Calculated volume per atom and density of crystals of space group P6/mmm

For this part of the work we calculated the volume per atom and density of 15 crystals of space group P6/mmm, using PBE as implemented in VASP, and the results are collected in the table below. No calculation stands behind the mean atomic mass, which we obtained from the formula of each crystal.

```
crystal	volume per atom (Å³)	density (g/cm³)	mean atomic mass (u)
KLi4	28.93	0.8	13.4
Al2C	14.84	2.5	22.0
Be2CoO3	13.69	2.5	20.8
Si2Br3	35.21	2.8	59.2
RbGa3Te2	31.12	4.9	91.6
CdTeO4	16.02	5.3	50.7
Ga2F	16.59	5.3	52.8
Zr3MoGe	27.67	5.3	88.5
Ge2BiP3	20.58	6.0	74.5
Tb2PbF	32.56	6.9	136.0
Cd2As	22.61	7.3	99.9
PtSn2Te3	30.66	7.4	135.9
RbRe2	30.31	8.4	152.6
ScBi2	29.16	8.8	154.3
MoPb2	24.38	11.6	170.1
```

Looking across the table, the density and the mean atomic mass mostly move together, so that a higher density usually comes with a higher mean atomic mass. The comparison between CdTeO4 and Si2Br3 runs the other way. Although the density of CdTeO4 is higher, at 5.3 g/cm³ against 2.8 g/cm³, its mean atomic mass is lower, at 50.7 u against 59.2 u. In spite of its heavier atoms, Si2Br3 is less dense than CdTeO4, and this is explained by the larger volume per atom of Si2Br3: 35.21 Å³, while that of CdTeO4 is 16.02 Å³. Because density equals mean atomic mass over volume per atom, this is sufficient to reverse the order set by the masses. The density ranges from 0.8 g/cm³ for KLi4 up to 11.6 g/cm³ for MoPb2.